**Mean nearest-neighbour distance and density of crystals of space group I4/mmm that contain molybdenum**

Here are the mean nearest-neighbour distance and density for 13 crystals of space group I4/mmm that contain molybdenum. All values were calculated with r2SCAN, using the unnamed plane-wave code.

| crystal | mean nearest-neighbour distance (Å) | density (g/cm³) |
|---|---|---|
| Ta3Mo2 | 2.767 | 14.4 |
| W2Mo | 2.738 | 16.2 |
| Pt2Mo | 2.738 | 17.4 |
| W3Mo2 | 2.736 | 15.6 |
| WMo8 | 2.730 | 11.2 |
| TiMo8 | 2.710 | 9.6 |
| Pd8Mo | 2.697 | 11.8 |
| VMo2 | 2.671 | 9.1 |
| Rh8Mo | 2.659 | 12.2 |
| TiMoGe | 2.619 | 7.5 |
| Al4CuMo | 2.581 | 4.2 |
| HfMo3N4 | 2.167 | 10.3 |
| Ti3MoC4 | 2.152 | 5.9 |

Looking down the columns, the crystals with the larger mean nearest-neighbour distance usually also have the higher density. This does not hold for TiMo8 and Rh8Mo. Although TiMo8 has a larger mean nearest-neighbour distance, 2.710 Å against 2.659 Å, its density of 9.6 g/cm³ is lower than the 12.2 g/cm³ of Rh8Mo. If you separate the 3 crystals that contain titanium from the others, the mean density comes to 7.7 g/cm³ for them and 12.2 g/cm³ for the rest.